## Table of band gap and mean nearest-neighbour distance for crystals that contain scandium

For 8 crystals that contain scandium, the band gap and mean nearest-neighbour distance were calculated with PBE, using VASP, and the results are collected in the following table.

\begin{tabular}{lrrr}
\hline
crystal & structure & band gap (eV) & mean nearest-neighbour distance (Å) \\
\hline
Mg3ScAg4 & Im-3m & 0.000 & 2.9202 \\
ScZn2AuPd4 & R-3m & 0.000 & 2.7028 \\
ScRe6Ge6 & P6/mmm & 0.000 & 2.6485 \\
ScZnAuC2 & P-4m2 & 0.000 & 2.2637 \\
Mg2ScNbO6 & P4/mmm & 0.953 & 2.0833 \\
ScZn4InO7 & P6\_3/mmc & 1.229 & 2.0123 \\
Ca2ScTaO6 & Pmm2 & 2.913 & 2.0303 \\
La2ScAlO6 & P-6m2 & 3.215 & 2.0621 \\
\hline
\end{tabular}

A tendency can be seen in the table: a larger band gap mostly comes with a smaller mean nearest-neighbour distance. Not every pair follows this pattern. For La2ScAlO6 the band gap is 3.215 eV and for ScZn4InO7 it is 1.229 eV, so La2ScAlO6 has the larger band gap, yet the mean nearest-neighbour distance of La2ScAlO6, 2.0621 Å, is larger than the 2.0123 Å of ScZn4InO7. Of the crystals in the table, 4 contain oxygen. Their mean band gap is 2.078 eV, and that of the others 0.000 eV. With PBE, calculated band gaps usually come out smaller than the measured values.